Calculations with PBE in CP2K 2026.2 provide the electron affinity, ionisation energy and minimum direct gap of the 11 films with (10-10) faces gathered in the table below.

```
crystal,crystal structure,film,electron affinity (eV),ionisation energy (eV),minimum direct gap (eV)
SiO2(10-10),P3_121,15.9 Å,5.08,7.5,2.409
K2PtF6(10-10),P-3m1,10.2 Å,3.31,5.8,2.517
Al5GaN6(10-10),P31m,14.1 Å,2.92,5.8,2.894
InP(10-10),wurtzite,14.4 Å,4.46,5.3,0.828
Al3GaIn2N6(10-10),P31m,9.9 Å,3.96,5.3,1.289
SiC(10-10),wurtzite,"13.4 Å, H-capped",2.22,4.9,2.992
Mg2Zn3SnSe3S3(10-10),P31m,6.0 Å,3.51,4.9,1.563
Ge(10-10),R-3,"9.4 Å, H-capped",4.20,4.5,0.718
Si(10-10),P6_3/mmc,"13.3 Å, H-capped",3.66,4.4,0.769
SiGe(10-10),wurtzite,"16.9 Å, H-capped",3.33,4.0,0.702
Sc2InN3(10-10),–,"11 Å, N at the surface",3.41,3.7,0.408
```

The largest minimum direct gap in the table belongs to SiC(10-10) and the smallest to Sc2InN3(10-10), the two values being 2.992 eV and 0.408 eV. The minimum direct gap broadly follows the ionisation energy, so that crystals whose ionisation energy is higher tend to have a minimum direct gap that is larger too.

A departure from this tendency is seen for SiO2(10-10) and SiC(10-10). Of the two, SiO2(10-10) has the higher ionisation energy, 7.5 eV compared with 4.9 eV, whereas its minimum direct gap, 2.409 eV, is smaller than the 2.992 eV of SiC(10-10). Among the 3 crystals that contain indium, the minimum direct gap is 0.842 eV on average, while the remaining crystals give a mean of 1.821 eV.